### Data set on point defects in crystals that contain sulfur, with density of states near the Fermi level and maximum atomic spin moment

Listed are 17 point defects in crystals that contain sulfur with their density of states near the Fermi level and maximum atomic spin moment, as calculated in SIESTA 5.4.2 with LDA. These calculations used structures relaxed previously with PBE+D3(BJ).

```
crystal     crystal structure                                                              defect  DOS within 0.4 eV of the Fermi level (states/eV per atom)  max. spin moment of an atom (μB)
VWS4                    P-6m2                                         W vacancy, cell of 23 atoms                                                      0.703                             0.268
VSbS4                   P-6m2                                          Hg-doped, cell of 24 atoms                                                      0.674                             0.045
ZrVS4                   P-6m2  As-doped, +1% biaxial strain in the (0001) plane, cell of 24 atoms                                                      0.648                             0.419
V2TeSeS2                 P3m1                                                              25% Sc                                                      0.627                             0.814
TiMoTe2S2               P-6m2                                          Sb-doped, cell of 24 atoms                                                      0.621                             0.000
NbVS4                   P-6m2                           S vacancy (next to 3 V), cell of 23 atoms                                                      0.607                             0.000
TaVS4                   P-6m2                                          Sb-doped, cell of 24 atoms                                                      0.570                             0.495
VWSe2S2                 P-6m2                                          Sb-doped, cell of 24 atoms                                                      0.533                             0.110
NbVSnS6                    Cm                  S vacancy (next to 2 Sn and 1 V), cell of 26 atoms                                                      0.492                             0.002
VMoSe2S2                 P3m1                                          As-doped, cell of 24 atoms                                                      0.466                             0.646
VWTe2S2                 P-6m2                                                              25% Sb                                                      0.452                             0.354
Nb2W2Se3S5               P3m1                                                               25% V                                                      0.443                             0.715
VMoSe3S                  P3m1                          Se vacancy (site 3 of 3), cell of 23 atoms                                                      0.425                             0.688
NbWSe2S2                P-6m2                                           V-doped, cell of 24 atoms                                                      0.405                             0.000
VWSeS3                   P3m1                                          Cr-doped, cell of 24 atoms                                                      0.355                             0.035
VMoS4                   P-3m1                                                              25% Al                                                      0.343                             0.415
ZrWS4                   P-6m2                                           V-doped, cell of 24 atoms                                                      0.283                             0.684
```

No clear relation between density of states near the Fermi level and maximum atomic spin moment was found in this table.